# Computed density and Young's modulus across crystals of three elements

For 6 crystals of three elements, I calculated density and Young's modulus with AM05 in VASP 6.6.1, and the table collects them.

```
crystal,structure,density (g/cm³),Young's modulus (GPa)
TiPN3,Amm2,3.15,176
HfTaC2,P4/mmm,13.90,542
FeRu2Pb,Heusler,12.85,208
TaVC2,P4/mmm,10.65,564
AlRu2Ge,P4/mmm,9.52,300
AlAgTe2,P3m1,6.17,47
```

TaVC2 has the highest Young's modulus here (564 GPa), and AlAgTe2 the lowest (47 GPa). Crystals with a higher Young's modulus mostly have a higher density as well, though not in every case. Compare TiPN3 with AlAgTe2: TiPN3 has the higher Young's modulus, 176 GPa against 47 GPa, while its density of 3.15 g/cm³ is lower than the 6.17 g/cm³ of AlAgTe2.